Calculated mean nearest-neighbour distance and minimum direct gap of crystals that contain lithium

This table collects calculated mean nearest-neighbour distance and minimum direct gap for 13 crystals that contain lithium. All values come from PBEsol calculations carried out in VASP.

<table>
<tr><th>crystal</th><th>mean nearest-neighbour distance (Å)</th><th>minimum direct gap (eV)</th></tr>
<tr><td>LiAgSe (half-Heusler)</td><td>2.661</td><td>0.149</td></tr>
<tr><td>NaLiSe2 (P3m1)</td><td>2.654</td><td>0.321</td></tr>
<tr><td>CaLiAs (P-6m2)</td><td>2.690</td><td>1.047</td></tr>
<tr><td>NaLi2S3 (Amm2)</td><td>2.394</td><td>1.533</td></tr>
<tr><td>CaLi4N2 (I4_1/amd)</td><td>2.017</td><td>1.573</td></tr>
<tr><td>KLiO (I4/mmm)</td><td>2.091</td><td>1.585</td></tr>
<tr><td>NaLiTa2O6 (Pmm2)</td><td>2.006</td><td>2.271</td></tr>
<tr><td>NaLi2H3 (P-3m1)</td><td>2.108</td><td>3.636</td></tr>
<tr><td>Li5TaO5 (C2/m)</td><td>1.959</td><td>3.819</td></tr>
<tr><td>Cs2LiVO4 (Cmc2_1)</td><td>2.073</td><td>4.034</td></tr>
<tr><td>LiLaW2O8 (I-4)</td><td>1.907</td><td>4.059</td></tr>
<tr><td>BaSrLi2F6 (P4/mmm)</td><td>2.090</td><td>6.609</td></tr>
<tr><td>CaLiAlF6 (P312)</td><td>1.888</td><td>7.883</td></tr>
</table>

The minimum direct gap and the mean nearest-neighbour distance broadly move in opposite directions: where the former is larger, the latter is usually smaller. Compared with CaLi4N2, NaLi2H3 has the larger minimum direct gap (3.636 eV against 1.573 eV) and yet the larger mean nearest-neighbour distance (2.108 Å against 2.017 Å). No crystal in the table exceeds the mean nearest-neighbour distance of CaLiAs, which is 2.690 Å, and none falls below that of CaLiAlF6, which is 1.888 Å.